## Computed change in volume per atom, distance to the site's neighbours, substitution energy and gap between filled and empty levels for a set of phosphorus-doped crystals that contain nitrogen

For 10 phosphorus-doped crystals that contain nitrogen, the change in volume per atom, distance to the site's neighbours, substitution energy and gap between filled and empty levels listed here were calculated with PBEsol, using VASP.

| crystal | crystal structure | defect | change in volume (%) | mean distance to neighbours (Å) | substitution energy (eV) | gap between filled and empty levels (eV) |
|---|---|---|---|---|---|---|
| Hf2SN2 | P6_3/mmc | P-doped, cell of 30 atoms | 0.20 | 2.930 | 2.565 | 0.00 |
| Ga2InN3 | R3 | P-doped, cell of 24 atoms | 4.83 | 2.330 | 0.901 | 0.75 |
| GaInN2 | P3m1 | P-doped, cell of 36 atoms | 3.22 | 2.282 | 0.961 | 0.21 |
| ScAl5N6 | C2/m | P-doped, cell of 36 atoms | 5.15 | 2.266 | 5.357 | 2.10 |
| GaAlN2 | P3m1 | P-doped, cell of 36 atoms | 3.89 | 2.212 | 3.433 | 2.22 |
| AlGa5N6 | Cm | P-doped, cell of 36 atoms | 3.71 | 2.210 | 2.690 | 1.68 |
| GaN | wurtzite | P-doped, cell of 36 atoms | 3.40 | 2.207 | 2.308 | 1.46 |
| BN | wurtzite | P-doped, cell of 48 atoms | 3.73 | 1.788 | 6.676 | 4.27 |
| NaCNO | R3m | P-doped, cell of 32 atoms | 5.88 | 1.585 | 2.276 | 3.26 |
| NaNO2 | Imm2 | P-doped, cell of 32 atoms | 3.50 | 1.528 | 3.784 | 0.00 |

- For P-doped AlGa5N6 and P-doped BN, the change in volume per atom is close (3.71 % and 3.73 %), whereas the gap between filled and empty levels is not (1.68 eV and 4.27 eV).
- Where the change in volume per atom is larger, the gap between filled and empty levels is usually larger too.
- An exception appears with P-doped ScAl5N6 and P-doped BN. Although P-doped ScAl5N6 has the larger change in volume per atom (5.15 % against 3.73 %), its gap between filled and empty levels of 2.10 eV is smaller than the 4.27 eV of P-doped BN.

The defects are neutral, and their energies are for atoms exchanged with the pure elements.